## Volume per atom and formation energy of crystals of space group Amm2 that contain nitrogen

Below are volume per atom and formation energy of 11 crystals of space group Amm2 that contain nitrogen, calculated with rev-vdW-DF2 using CP2K.

```
crystal    volume per atom (Å³)  formation energy (eV/atom)
Ti3VW2N6                  9.482                       -1.35
Ti3Ta2VN6                 9.688                       -1.64
Ti3Nb2VN6                 9.729                       -1.62
Ta2VCN2                  11.018                       -1.06
Ta2WCN2                  11.294                       -0.97
Ta2MoCN2                 11.297                       -0.97
TiTa2CN2                 11.379                       -1.13
Ta2NbCN2                 11.569                       -1.12
ScInN2                   12.264                       -0.96
HgAsI2N                  32.926                        0.16
HgSbI2N                  33.906                        0.27
```

At 0.27 eV/atom, the formation energy of HgSbI2N is the highest here. The formation energy of Ti3Ta2VN6, -1.64 eV/atom, is the lowest. Crystals with a higher formation energy mostly have a larger volume per atom too. Compare Ta2WCN2 and Ta2NbCN2: the formation energy of Ta2WCN2 is higher (-0.97 eV/atom against -1.12 eV/atom), while its volume per atom is smaller (11.294 Å³ against 11.569 Å³). For the 4 entries that contain titanium, the formation energy averages -1.44 eV/atom. The remaining ones average -0.66 eV/atom.